**Computed longitudinal speed of sound and maximum zone-centre phonon frequency without LO shift of crystals of four elements**

Below you will find longitudinal speed of sound and maximum zone-centre phonon frequency without LO shift of 11 crystals of four elements. The numbers come from PET-OMat-S calculations run in UPET.

| crystal | structure | longitudinal speed of sound (km/s) | max. phonon at Γ, no LO shift (cm⁻¹) |
|---|---|---|---|
| AlB2PN2 | P3m1 | 9.5 | 1040.45 |
| AlBAsN | P3m1 | 8.0 | 811.65 |
| YSc3InN5 | R3m | 7.8 | 606.55 |
| BeFeNiSi | F-43m | 7.5 | 419.73 |
| AlGa2P2N | Imm2 | 6.7 | 493.63 |
| Ca3FeCu2O6 | P4/mmm | 6.5 | 600.09 |
| Mn6Ga2CN | P4/mmm | 5.8 | 710.63 |
| ZrHf2WN4 | P2/m | 5.8 | 555.77 |
| Co2Ni3PdRu2 | Pmm2 | 5.5 | 234.04 |
| Pd3Pt2IrSi3 | Pm | 4.4 | 385.53 |
| In3AgAs2Te2 | P-4m2 | 3.5 | 198.40 |

In most cases a higher longitudinal speed of sound goes along with a higher maximum zone-centre phonon frequency without LO shift. BeFeNiSi goes against this: its longitudinal speed of sound is higher than that of Mn6Ga2CN (7.5 km/s against 5.8 km/s), yet its maximum zone-centre phonon frequency without LO shift is lower (419.73 cm⁻¹ against 710.63 cm⁻¹). For longitudinal speed of sound, the mean is 8.1 km/s across the 3 crystals that contain aluminium and 5.8 km/s across the others. Of all the crystals listed, AlB2PN2 has the highest longitudinal speed of sound (9.5 km/s) and In3AgAs2Te2 the lowest (3.5 km/s).